## Data set of maximum gap near the Fermi level and maximum atomic spin moment for point defects in crystals that contain germanium

The maximum gap near the Fermi level and maximum atomic spin moment given here for 6 point defects in crystals that contain germanium were obtained by calculation, using RPBE as implemented in VASP. The crystal structures had been relaxed with PBEsol before these calculations were made.

```
crystal   crystal structure                        defect  max. gap near the Fermi level (eV)  max. spin moment of an atom (μB)
Si2GeN4              P2_1/m     V-doped, cell of 28 atoms                                 1.5                              0.91
TiGeO4                 Cmmm  Ge vacancy, cell of 23 atoms                                 1.6                              0.83
GeO2               P4_12_12     N-doped, cell of 24 atoms                                 1.8                              0.59
GeSnO4                 Cmmm  Ge vacancy, cell of 23 atoms                                 1.6                              0.48
GePbB2O6                R-3    Zn-doped, cell of 40 atoms                                 3.4                              0.14
Ge3N4                 I-43d   N vacancy, cell of 27 atoms                                 0.9                              0.11
```

The maximum gap near the Fermi level ranges from 0.9 eV for the N vacancy in Ge3N4 to 3.4 eV for Zn-doped GePbB2O6. Knowing the maximum atomic spin moment of a crystal in this set does not tell you much about its maximum gap near the Fermi level.